Computed work function, surface energy and mean nearest-neighbour distance for a set of films with (100) faces

The table below collects the work function, surface energy and mean nearest-neighbour distance for 14 films with (100) faces. Every value comes from an r2SCAN calculation carried out in the unnamed code.

| crystal | crystal structure | film | work function (eV) | surface energy (J/m²) | mean nearest-neighbour distance (Å) |
|---|---|---|---|---|---|
| Al2NiPt(100) | I4/mmm | 6.2 Å | 4.89 | 1.5 | 2.5018 |
| Zn3Ru(100) | I4/mmm | 9.3 Å | 4.48 | 1.9 | 2.5635 |
| ZrGeTe(100) | P4/nmm | 9.6 Å | 4.40 | 1.3 | 2.8346 |
| AuSn4(100) | Ccce | 13.1 Å | 4.34 | 0.5 | 2.7989 |
| CoB(100) | Pnma | 10.2 Å | 4.28 | 3.3 | 1.9233 |
| CaCo2Si2(100) | I4/mmm | 11.5 Å | 4.08 | 2.0 | 2.3799 |
| ThSbTe(100) | P4/nmm | 10.9 Å | 4.06 | 0.8 | 3.1864 |
| AlIn6(100) | C2/m | 17.5 Å | 3.98 | 0.4 | 3.0972 |
| SrCu2Sb2(100) | P4/nmm | 11.3 Å | 3.95 | 0.6 | 2.7339 |
| HfTiMo2Si4(100) | C2/m | 6.3 Å | 3.93 | 2.3 | 2.4427 |
| In(100) | I4/mmm | 10.1 Å | 3.88 | 0.4 | 3.2077 |
| Ta8Pd(100) | I4/mmm | 4.8 Å | 3.74 | 3.2 | 2.7097 |
| HfTaNbC3(100) | Imm2 | 9.5 Å | 3.72 | 3.5 | 2.1605 |
| Sc3RuC4(100) | Immm | 8.2 Å | 3.58 | 2.3 | 1.8514 |

Among the crystals listed, the largest mean nearest-neighbour distance belongs to In(100) (3.2077 Å) and the smallest mean nearest-neighbour distance to Sc3RuC4(100) (1.8514 Å). As a rule, though not without exceptions, the crystals whose surface energy is higher are those whose mean nearest-neighbour distance is smaller.

One departure from this trend is Ta8Pd(100): its surface energy of 3.2 J/m² is higher than that of CaCo2Si2(100) (2.0 J/m²), yet its mean nearest-neighbour distance, 2.7097 Å, is larger than the 2.3799 Å of CaCo2Si2(100). A further exception is ZrGeTe(100), which has a higher surface energy than SrCu2Sb2(100) (1.3 J/m² against 0.6 J/m²), yet its mean nearest-neighbour distance, at 2.8346 Å, is larger than that of SrCu2Sb2(100), which is 2.7339 Å.